The following table contains calculated volume per atom, density and band gap for 7 crystals of space group Cmm2. The calculations were done with LAK in VASP.

| crystal | volume per atom (Å³) | density (g/cm³) | band gap (eV) |
|---|---|---|---|
| Si2GeSnO8 | 9.31 | 5.582 | 3.50 |
| HfGe2SnO8 | 10.99 | 7.183 | 2.64 |
| V2WO8 | 13.14 | 4.753 | 1.37 |
| V2MoO8 | 13.26 | 3.710 | 1.20 |
| Si5GeSn2 | 24.51 | 3.814 | 0.67 |
| Si5GePb2 | 25.78 | 5.053 | 0.00 |
| NbMo | 17.50 | 8.958 | 0.00 |

Crystals with a larger band gap tend to have a smaller volume per atom, although the trend is not without exceptions. This does not hold for Si5GeSn2 and NbMo. Although the band gap of Si5GeSn2 is larger (0.67 eV compared with 0.00 eV), its volume per atom of 24.51 Å³ is larger than the 17.50 Å³ of NbMo.